# Effective electron mass and mean nearest-neighbour distance of crystals of three elements

Listed are 8 crystals of three elements with their effective electron mass and mean nearest-neighbour distance, as calculated with mBEEF in VASP. The mean atomic mass is derived from the formula rather than computed.

| crystal | structure | electron mass (mₑ) | mean nearest-neighbour distance (Å) | mean atomic mass (u) |
|---|---|---|---|---|
| LaYSe3 | Pnma | 1.8 | 2.86 | 93 |
| Ca2AuN | R3m | 0.2 | 2.63 | 73 |
| HfRhAs | half-Heusler | 0.2 | 2.59 | 119 |
| TiRhAs | half-Heusler | 0.6 | 2.52 | 75 |
| CdSiAs2 | I-42d | 0.1 | 2.43 | 73 |
| AgGaS2 | I-42d | 0.2 | 2.36 | 60 |
| SrWS4 | I4_1/a | 0.9 | 2.34 | 67 |
| MgZr2O5 | Cmcm | 1.5 | 2.02 | 36 |

Of the crystals listed, LaYSe3 has the largest effective electron mass (1.8 mₑ) and CdSiAs2 the smallest effective electron mass (0.1 mₑ). The effective electron mass varies without clear regard to the mean atomic mass. The 3 crystals that contain arsenic have a mean effective electron mass of 0.3 mₑ, the others one of 0.9 mₑ.